Calculated maximum atomic spin moments of crystals with the cubic perovskite structure that contain oxygen

Below are the maximum atomic spin moments of 7 crystals with the cubic perovskite structure that contain oxygen. They were calculated, not measured. The method was SCAN, and the program was VASP 6.6.1. Each crystal structure was first relaxed with PBEsol. The present values were calculated afterwards. Mean atomic masses come from the formulas alone. No calculation was needed for them.

| crystal | max. spin moment of an atom (μB) | mean atomic mass (u) |
|---|---|---|
| EuTiO3 | 6.5 | 50 |
| SmNiO3 | 5.1 | 51 |
| LaFeO3 | 3.3 | 49 |
| NdCrO3 | 2.8 | 49 |
| NdNiO3 | 2.7 | 50 |
| PrVO3 | 2.2 | 48 |
| SrRuO3 | 1.4 | 47 |

EuTiO3 has the largest maximum atomic spin moment of the table, 6.5 μB. SrRuO3 has the smallest, 1.4 μB. In most pairs of crystals, the one with the larger maximum atomic spin moment also has the higher mean atomic mass. Compare LaFeO3 with NdNiO3. LaFeO3 has the larger maximum atomic spin moment of the two, 3.3 μB against 2.7 μB. Its mean atomic mass is still lower, 49 u against 50 u. This pair is an exception.